# Calculated distance to the site's neighbours and change in volume per atom of point defects in crystals that contain cadmium

The table that follows reports the distance to the site's neighbours and change in volume per atom of 10 point defects in crystals that contain cadmium, each calculated with r2SCAN+SOC in the unnamed plane-wave code.

| crystal | crystal structure | defect | mean distance to neighbours (Å) | change in volume (%) |
|---|---|---|---|---|
| CdSe | zinc blende | Sb-doped, cell of 32 atoms | 2.8161 | 2.333 |
| CdAg2GeTe2Se2 | C2 | Pb-doped, cell of 32 atoms | 3.0121 | 2.326 |
| Cd3Hg2SeS4 | I-4m2 | Sb-doped, cell of 30 atoms | 2.6490 | 2.044 |
| ZnCdSn2As4 | I-4 | In-doped, cell of 40 atoms | 2.6537 | 1.958 |
| CdS | zinc blende | Sc-doped, cell of 32 atoms | 2.4674 | 0.970 |
| CdP2 | Pna2_1 | In-doped, cell of 24 atoms | 2.6102 | 0.752 |
| CdCu2GeS4 | Pmn2_1 | Ga-doped, cell of 32 atoms | 2.2786 | 0.092 |
| CdSnAs2 | P-4m2 | Si-doped, cell of 32 atoms | 2.5701 | -0.352 |
| CdSnP2 | I-42d | Ag-doped, cell of 32 atoms | 2.4927 | -0.804 |
| CdHgTeS | P-4m2 | 25% Ga | 2.4994 | -0.866 |

- Among these crystals, Pb-doped CdAg2GeTe2Se2 has the largest distance to the site's neighbours at 3.0121 Å, while Ga-doped CdCu2GeS4 has the smallest at 2.2786 Å.
- Crystals with a larger change in volume per atom tend to have a larger distance to the site's neighbours as well.
- Compare Sc-doped CdS with Si-doped CdSnAs2. The change in volume per atom is larger for Sc-doped CdS (0.970 % against -0.352 %), but the distance to the site's neighbours of Sc-doped CdS is smaller (2.4674 Å against 2.5701 Å).
- Averaged over the 3 crystals that contain selenium, the distance to the site's neighbours is 2.8257 Å, compared with 2.5103 Å for the remaining ones.